## Mean nearest-neighbour distance and surface energy for a set of films that contain tantalum

Below are the mean nearest-neighbour distance and surface energy of 7 films that contain tantalum. The values come from PET-OMAD-S calculations done in UPET, not from measurement.

| crystal | crystal structure | film | mean nearest-neighbour distance (Å) | surface energy (J/m²) |
|---|---|---|---|---|
| Ta2O5(010) | Pmmn | 6.5 Å | 1.93 | 0.78 |
| TaPbSe2(11-20) | P-6m2 | 3.4 Å | 2.63 | 0.91 |
| Ta2NbSi6(001) | C222 | 13.1 Å | 2.56 | 2.29 |
| TaNbP2(010) | Pc | 4.7 Å | 2.49 | 2.31 |
| TaNbMo2(110) | Heusler | 9.0 Å | 2.70 | 2.79 |
| Ta2NbCN2(010) | Amm2 | 9.1 Å | 2.05 | 3.23 |
| TaNbB2(010) | Amm2 | 4.9 Å | 2.06 | 3.88 |

Of all entries, TaNbB2(010) has the highest surface energy (3.88 J/m²), while Ta2O5(010) has the lowest (0.78 J/m²). No clear tendency links the mean nearest-neighbour distance to the surface energy in this table.